### Elastic constant C44, lattice parameter a and shear modulus of crystals of space group Pm-3n

Here are 14 crystals of space group Pm-3n with their elastic constant C44, lattice parameter a and shear modulus. The values come from PET-OMat-S calculations run in UPET.

| crystal | C44 (GPa) | a (Å) | shear modulus (GPa) |
|---|---|---|---|
| Nb3Al | 31 | 5.21 | 29.6 |
| MgNi3O4 | 7 | 5.39 | 34.2 |
| NbGe3 | 23 | 5.16 | 38.7 |
| LiTa3 | 24 | 5.16 | 44.1 |
| Nb3Sb | 47 | 5.32 | 52.7 |
| Ti3Cu | 50 | 4.99 | 61.5 |
| Nb3Ge | 58 | 5.17 | 62.8 |
| V3Cu | 51 | 4.70 | 71.1 |
| PtMo3 | 58 | 5.00 | 75.7 |
| Mn3Ge | 88 | 4.54 | 86.1 |
| TiMo3 | 66 | 5.04 | 88.7 |
| Mn3Ga | 92 | 4.53 | 103.7 |
| Nb3Ir | 84 | 5.18 | 108.0 |
| Cr3Si | 141 | 4.51 | 144.7 |

Of all the crystals here, MgNi3O4 has the lowest elastic constant C44, 7 GPa, and Cr3Si the highest, 141 GPa. There is a rough trend. A higher shear modulus usually comes with a higher elastic constant C44. NbGe3 and Nb3Al go against this. NbGe3 has the higher shear modulus of the two (38.7 GPa against 29.6 GPa), yet its elastic constant C44 is lower: 23 GPa against 31 GPa.